The formation energy, density and lattice parameter a in this table belong to 6 crystals of space group Pm-3n and result from calculations with rev-vdW-DF2 in CP2K. The column with the mean atomic mass follows from the formula and does not depend on the calculations.

```
crystal,formation energy (eV/atom),density (g/cm³),mean atomic mass (u),a (Å)
Nb3Al,-0.168,7.245,76,5.1941
Nb3In,0.036,8.688,98,5.3183
Nb3Sn,-0.077,8.726,99,5.3281
Nb3Ir,-0.399,11.415,118,5.1554
Nb3Au,-0.135,11.084,119,5.2236
Nb3Pb,0.201,10.269,121,5.3964
```

Of all entries, Nb3Ir shows the highest density (11.415 g/cm³) and Nb3Al the lowest (7.245 g/cm³). You can see a tendency for the density to be higher where the mean atomic mass is higher. Compare Nb3Pb and Nb3Ir: the mean atomic mass is 121 u for Nb3Pb and 118 u for Nb3Ir, while the density is 10.269 g/cm³ and 11.415 g/cm³. So Nb3Pb has the higher mean atomic mass but a lower density. Nb3Pb carries the heavier atoms, yet Nb3Ir is the denser crystal. This follows from the space each atom takes: 19.6 Å³ in Nb3Pb against 17.1 Å³ in Nb3Ir.